# Crystals that contain sodium: Poisson's ratio and transverse speed of sound

For 14 crystals that contain sodium, the table reports the Poisson's ratio and transverse speed of sound, computed at the PET-OMAD-S level in UPET. The mean atomic mass is determined by the formula and is therefore independent of the method used.

```
crystal              mean atomic mass (u)  Poisson's ratio  transverse speed of sound (km/s)
NaScZn4N4 (P2/m)                     38.5            0.240                             3.728
Na8SO3 (Pm-3m)                       22.0            0.259                             3.260
KNa3F4 (Pm-3m)                       23.0            0.250                             3.110
Na8SeO3 (Pm-3m)                      25.9            0.260                             2.915
Na2S (antifluorite)                  26.0            0.262                             2.912
Na3YIn2S6 (C2/m)                     48.3            0.249                             2.760
NaLi5Sb2 (P3m1)                      37.7            0.198                             2.554
NaGaSi (P4/nmm)                      40.3            0.322                             2.131
NaAsF6 (Fm-3m)                       26.5            0.317                             1.830
Na4IBr3 (Pm-3m)                      57.3            0.261                             1.814
NaAgCl2 (P-3m1)                      50.4            0.347                             1.729
NaBi (P4/mmm)                       116.0            0.285                             1.475
Na8MgIn3Pb4 (P-6m2)                  86.3            0.313                             1.317
NaBi2 (cubic Laves)                 147.0            0.389                             1.050
```

The transverse speed of sound and the mean atomic mass broadly move in opposite directions: where the transverse speed of sound is higher, the mean atomic mass is usually lower. NaScZn4N4 and Na8SeO3 run against the tendency: with a transverse speed of sound of 3.728 km/s against 2.915 km/s, NaScZn4N4 has the higher transverse speed of sound, whereas its mean atomic mass, 38.5 u against 25.9 u, is higher. Averaged over the 3 crystals that contain sulfur, the transverse speed of sound is 2.977 km/s, while the remaining crystals average 2.150 km/s. Values of the transverse speed of sound lie between 1.050 km/s, for NaBi2, and 3.728 km/s, for NaScZn4N4.

Users should be aware that some crystals in this set exist only on paper, and that calculations of this kind do not show whether every crystal can be made.